# Minimum direct gaps calculated for crystals of space group C2

We report here the minimum direct gaps of 12 crystals of space group C2, as calculated at the G0W0@PBE level in VASP. The structures were not relaxed in this step but had already been optimised with r2SCAN. It should be borne in mind that the mean atomic mass is determined by the formula and not by the calculations. Not all of the crystals listed need be obtainable in practice. Calculations such as these do not address that question, and some of the structures exist only on paper.

| crystal | minimum direct gap (eV) | mean atomic mass (u) |
|---|---|---|
| Si2CO6 | 9.5 | 18.24 |
| TiSi2O6 | 7.3 | 22.23 |
| Si2SnO6 | 6.4 | 30.10 |
| SiGe3O8 | 6.7 | 31.16 |
| YInSi2O7 | 5.9 | 33.81 |
| Si11Sn | 1.1 | 35.64 |
| ZnGe2SnO7 | 4.3 | 40.12 |
| CdGe2SnO7 | 3.9 | 44.40 |
| Y2ScIn3N6 | 1.8 | 54.27 |
| ScIn3Bi2N6 | 0.6 | 74.28 |
| Ta3NbN4 | 1.0 | 86.47 |
| AlInHgTe2S2 | 1.5 | 94.53 |

Si2CO6 shows the largest minimum direct gap (9.5 eV) and ScIn3Bi2N6 the smallest (0.6 eV). Broadly speaking, the minimum direct gap and the mean atomic mass move in opposite directions: where the former is larger, the latter is usually lower.

The comparison of CdGe2SnO7 with Si11Sn runs counter to this trend. Although CdGe2SnO7 has the larger minimum direct gap of the two (3.9 eV against 1.1 eV), its mean atomic mass is higher (44.40 u against 35.64 u). A further exception is AlInHgTe2S2: its minimum direct gap of 1.5 eV is larger than that of ScIn3Bi2N6 (0.6 eV), yet its mean atomic mass, 94.53 u, is higher than the 74.28 u found for ScIn3Bi2N6.